The following table gives calculated values of band gap, density and volume per atom for 11 crystals that contain lanthanum. All values were obtained with PBEsol in CP2K.

```json
[
  {"crystal": "LaLuO3", "structure": "Pnma", "band gap (eV)": 4.43, "density (g/cm³)": 8.3, "volume per atom (Å³)": 14.469},
  {"crystal": "LaScO3", "structure": "R-3c", "band gap (eV)": 4.00, "density (g/cm³)": 5.9, "volume per atom (Å³)": 13.155},
  {"crystal": "LaY2Sc3O9", "structure": "Cm", "band gap (eV)": 3.21, "density (g/cm³)": 5.2, "volume per atom (Å³)": 12.762},
  {"crystal": "NaLaHf2O6", "structure": "Fm-3m", "band gap (eV)": 3.07, "density (g/cm³)": 7.7, "volume per atom (Å³)": 13.324},
  {"crystal": "NaLaSn2O6", "structure": "Fm-3m", "band gap (eV)": 0.99, "density (g/cm³)": 6.1, "volume per atom (Å³)": 13.488},
  {"crystal": "LaZr2CuO6", "structure": "P4/mmm", "band gap (eV)": 0.63, "density (g/cm³)": 5.9, "volume per atom (Å³)": 13.608},
  {"crystal": "LaAl4Co", "structure": "Pmma", "band gap (eV)": 0.00, "density (g/cm³)": 4.7, "volume per atom (Å³)": 17.930},
  {"crystal": "LaTe", "structure": "rock salt", "band gap (eV)": 0.00, "density (g/cm³)": 6.6, "volume per atom (Å³)": 33.328},
  {"crystal": "LaIrSi3", "structure": "I4mm", "band gap (eV)": 0.00, "density (g/cm³)": 7.7, "volume per atom (Å³)": 18.009},
  {"crystal": "LaMg", "structure": "CsCl type", "band gap (eV)": 0.00, "density (g/cm³)": 4.4, "volume per atom (Å³)": 30.930},
  {"crystal": "LaSi2", "structure": "I4/mmm", "band gap (eV)": 0.00, "density (g/cm³)": 4.3, "volume per atom (Å³)": 24.993}
]
```

- As a rule, though with some exceptions, the crystals with a larger volume per atom are those with a smaller band gap.
- One departure concerns LaLuO3 and NaLaHf2O6. With a volume per atom of 14.469 Å³, LaLuO3 exceeds NaLaHf2O6 (13.324 Å³), while its band gap, at 4.43 eV, is larger than that of NaLaHf2O6, at 3.07 eV.
- Of the crystals listed, LaTe has the largest volume per atom, at 33.328 Å³, and LaY2Sc3O9 the smallest volume per atom, at 12.762 Å³.